## Change in volume per atom, distance to the site's neighbours and maximum gap near the Fermi level of boron-doped crystals

The following table gives calculated change in volume per atom, distance to the site's neighbours and maximum gap near the Fermi level for 10 boron-doped crystals. The calculations used PBE and were carried out with VASP 6.6.1.

<table>
<tr><th>crystal</th><th>crystal structure</th><th>defect</th><th>change in volume (%)</th><th>mean distance to neighbours (Å)</th><th>max. gap near the Fermi level (eV)</th></tr>
<tr><td>Si3SnC4</td><td>P3m1</td><td>B-doped, cell of 32 atoms</td><td>0.7</td><td>2.0655</td><td>0.383</td></tr>
<tr><td>ZnBeO2</td><td>P3m1</td><td>B-doped, cell of 36 atoms</td><td>0.4</td><td>1.5467</td><td>1.922</td></tr>
<tr><td>SiO2</td><td>P4_12_12</td><td>B-doped, cell of 24 atoms</td><td>-5.9</td><td>1.4623</td><td>5.344</td></tr>
<tr><td>Si7Ge</td><td>P-4m2</td><td>B-doped, −3% biaxial strain in the (001) plane, cell of 32 atoms</td><td>-1.3</td><td>2.0710</td><td>0.261</td></tr>
<tr><td>Si6GeC5</td><td>P31m</td><td>B-doped, cell of 36 atoms</td><td>1.0</td><td>1.9612</td><td>1.146</td></tr>
<tr><td>GaAlN2</td><td>Cm</td><td>B-doped, cell of 32 atoms</td><td>-3.6</td><td>1.6930</td><td>2.914</td></tr>
<tr><td>SiGe</td><td>zinc blende</td><td>B-doped, cell of 32 atoms</td><td>-2.7</td><td>2.1430</td><td>0.554</td></tr>
<tr><td>Zn2SiO4</td><td>I-42d</td><td>B-doped, cell of 28 atoms</td><td>-3.0</td><td>1.4934</td><td>2.464</td></tr>
<tr><td>Si</td><td>diamond</td><td>B-doped, cell of 54 atoms</td><td>-1.7</td><td>2.0973</td><td>0.567</td></tr>
<tr><td>Be4TeO7</td><td>F-43m</td><td>B-doped, cell of 48 atoms</td><td>0.6</td><td>1.5088</td><td>1.964</td></tr>
</table>

Crystals with a larger maximum gap near the Fermi level tend to have a smaller distance to the site's neighbours, although the relation is not strict. B-doped GaAlN2 and B-doped Be4TeO7 run against the tendency: with a maximum gap near the Fermi level of 2.914 eV against 1.964 eV, B-doped GaAlN2 has the larger maximum gap near the Fermi level, whereas its distance to the site's neighbours, 1.6930 Å against 1.5088 Å, is larger. Of the crystals listed, 4 contain oxygen. Their mean distance to the site's neighbours is 1.5028 Å, against 2.0052 Å for the remainder. Values of the distance to the site's neighbours lie between 1.4623 Å, for B-doped SiO2, and 2.1430 Å, for B-doped SiGe.